### Computed volume per atom and density for crystals of two elements

The table below lists the volume per atom and density of 10 crystals of two elements, as calculated with AM05+SOC in VASP. The mean atomic mass listed in the table is not a result of the calculations but follows directly from the chemical formula.

| crystal | volume per atom (Å³) | density (g/cm³) | mean atomic mass (u) |
|---|---|---|---|
| TiO2 (fluorite) | 9.14 | 4.835 | 26.6 |
| NaPd (Fd-3m) | 17.67 | 6.082 | 64.7 |
| GaN (zinc blende) | 11.35 | 6.126 | 41.9 |
| ZrO2 (fluorite) | 10.84 | 6.291 | 41.1 |
| TeSe3 (R-3c) | 23.75 | 6.373 | 91.1 |
| SnC (zinc blende) | 16.07 | 6.752 | 65.4 |
| SnO2 (rutile) | 12.24 | 6.814 | 50.2 |
| InN (zinc blende) | 15.54 | 6.884 | 64.4 |
| SnO2 (fluorite) | 10.91 | 7.645 | 50.2 |
| AlPt (CsCl type) | 14.26 | 12.931 | 111.0 |

A higher mean atomic mass is, for the most part, accompanied by a larger volume per atom. One departure from the trend concerns AlPt and NaPd. With a mean atomic mass of 111.0 u, AlPt lies above NaPd at 64.7 u, but its volume per atom, 14.26 Å³, is smaller than that of NaPd, 17.67 Å³. Among all entries, the volume per atom is largest for TeSe3, with 23.75 Å³, and smallest for TiO2, with 9.14 Å³.